Films that contain magnesium, calculated ionisation energy and band gap

For 17 films that contain magnesium, we calculated the ionisation energy and band gap with PBE, using Quantum ESPRESSO. The results are collected in the table below.

| crystal | crystal structure | film | ionisation energy (eV) | band gap (eV) |
|---|---|---|---|---|
| BaSr2MgO4(11-20) | – | 8 Å, Mg at the surface | 3.8 | 1.65 |
| MgZn3O4(10-10) | – | 11 Å, Mg at the surface | 5.1 | 1.26 |
| MgZnCdO3(11-20) | P3m1 | 7.9 Å | 5.2 | 0.92 |
| Mg5Te2S3(100) | I-4m2 | 6.4 Å | 5.2 | 1.92 |
| MgO(001) | rock salt | 17.0 Å | 5.2 | 3.61 |
| MgZnCdTe3(11-20) | P3m1 | 4.5 Å | 5.6 | 2.32 |
| MgCdTe2(11-20) | R3m | 4.6 Å | 5.7 | 2.36 |
| MgZn2CdO4(010) | Cm | 8.4 Å | 5.8 | 1.32 |
| MgZn4Se4S(11-20) | R3m | 8.1 Å | 5.9 | 2.08 |
| CaMgC4(010) | Cm | 7.4 Å | 6.0 | 2.77 |
| MgCdSe2(11-20) | P3m1 | 6.5 Å | 6.0 | 2.17 |
| MgZnSe2(11-20) | P3m1 | 8.3 Å | 6.0 | 2.35 |
| MgZrO3(11-20) | R3c | 5.3 Å | 6.3 | 4.15 |
| MgZn2CdS4(11-20) | P3m1 | 4.0 Å | 6.3 | 2.88 |
| Mg2SeS(11-20) | R3m | 4.1 Å | 6.5 | 3.24 |
| MgGeO3(001) | C2/m | 11.9 Å | 7.1 | 2.58 |
| MgTa2O6(100) | P4_2/mnm | 4.8 Å | 8.1 | 3.38 |

- As a rule, the ionisation energy tends to be higher where the band gap is larger.
- Against the tendency, the ionisation energy of MgO(001) is lower than that of MgCdSe2(11-20) (5.2 eV against 6.0 eV), even though MgO(001) has the larger band gap (3.61 eV against 2.17 eV).
- Of all entries, MgTa2O6(100) has the highest ionisation energy (8.1 eV), while BaSr2MgO4(11-20) has the lowest (3.8 eV).